For 15 point defects in crystals that contain nitrogen, the distance to the site's neighbours and maximum gap near the Fermi level were calculated with PBEsol, using VASP. The results are collected in the table that follows.

\begin{tabular}{lrrrr}
\hline
crystal & crystal structure & defect & mean distance to neighbours (Å) & max. gap near the Fermi level (eV) \\
\hline
AlB2N3 & I-4m2 & Si-doped, cell of 30 atoms & 1.751 & 3.0 \\
AlN & zinc blende & 6.25\% Ge & 1.885 & 3.2 \\
Al3Ga2InN6 & P3m1 & Ge-doped, cell of 36 atoms & 1.897 & 0.4 \\
YGa3In2N6 & P3m1 & 5.56\% C & 2.082 & 0.2 \\
GaN & wurtzite & Sn-doped, cell of 36 atoms & 2.087 & 1.5 \\
Si2GeN4 & Cc & Sb-doped, cell of 28 atoms & 2.101 & 1.3 \\
GaInN2 & P3m1 & 5.56\% O & 2.121 & 0.2 \\
SrMg2N2 & P4mm & 25\% Cu & 2.131 & 0.3 \\
MgSiN2 & R-3m & Zn-doped, cell of 28 atoms & 2.167 & 3.9 \\
ScAlInN3 & P3m1 & Ti-doped, −1.5\% biaxial strain in the (0001) plane, cell of 24 atoms & 2.179 & 1.3 \\
Y3Al2InN6 & P31m & 8.33\% O & 2.194 & 0.9 \\
MgGa2GeN4 & Pmm2 & Bi-doped, +2\% biaxial strain in the (001) plane, cell of 32 atoms & 2.204 & 0.8 \\
KLiSnN2 & P-4m2 & Bi-doped, cell of 30 atoms & 2.215 & 0.2 \\
Si3N4 & P31c & Se-doped, cell of 28 atoms & 2.322 & 2.0 \\
Hf2SN2 & P6\_3/mmc & As-doped, cell of 30 atoms & 2.971 & 0.7 \\
\hline
\end{tabular}

- The maximum gap near the Fermi level does not appear to follow the distance to the site's neighbours in any recognisable way here.
- Of all the entries, As-doped Hf2SN2 shows the largest distance to the site's neighbours and Si-doped AlB2N3 the smallest: 2.971 Å against 1.751 Å.
- Similar distances to the site's neighbours of 1.885 Å and 1.897 Å conceal a clear difference in maximum gap near the Fermi level between AlN with 6.25% Ge and Ge-doped Al3Ga2InN6: 3.2 eV compared with 0.4 eV.
- Those 5 crystals that contain aluminium average 1.981 Å in distance to the site's neighbours, while the remaining ones average 2.240 Å.